Calculated values only: band gap on the k-point mesh and net spin moment per atom of 9 crystals of space group P2, obtained with VASP at the r2SCAN level. Structures used here were first relaxed at the PBE+U level. Zero stands for any gap under 0.1 eV. Mean atomic mass follows from the chemical formula alone and is given for comparison.

| crystal | mean atomic mass (u) | gap on the k-point mesh (eV) | net moment per atom (μB) |
|---|---|---|---|
| ZrNb2CoO8 | 38.7 | 1.7 | 0.250 |
| ZrNb2NiO8 | 38.6 | 2.4 | 0.166 |
| LiVTe3O12 | 37.2 | 1.8 | 0.001 |
| Nb2VZnO8 | 35.8 | 0.5 | 0.000 |
| LiCoAgF4 | 35.7 | 1.5 | 0.214 |
| Li4MnTe3O12 | 32.9 | 1.0 | 0.150 |
| Li4TaFe3O8 | 31.5 | 0.0 | 0.312 |
| V3WP4O20 | 27.9 | 0.0 | 0.036 |
| Li4VF8 | 17.7 | 0.9 | 0.077 |

For Nb2VZnO8 the mean atomic mass is 35.8 u and for LiCoAgF4 it is 35.7 u, nearly equal. The band gap on the k-point mesh, however, is 0.5 eV for Nb2VZnO8 and 1.5 eV for LiCoAgF4. The band gap on the k-point mesh mostly follows the mean atomic mass: the higher the one, the larger the other, with some exceptions. Compare Nb2VZnO8 with Li4MnTe3O12. The mean atomic mass of Nb2VZnO8 is 35.8 u, that of Li4MnTe3O12 32.9 u, and yet the band gap on the k-point mesh of Nb2VZnO8 (0.5 eV) is smaller than that of Li4MnTe3O12 (1.0 eV).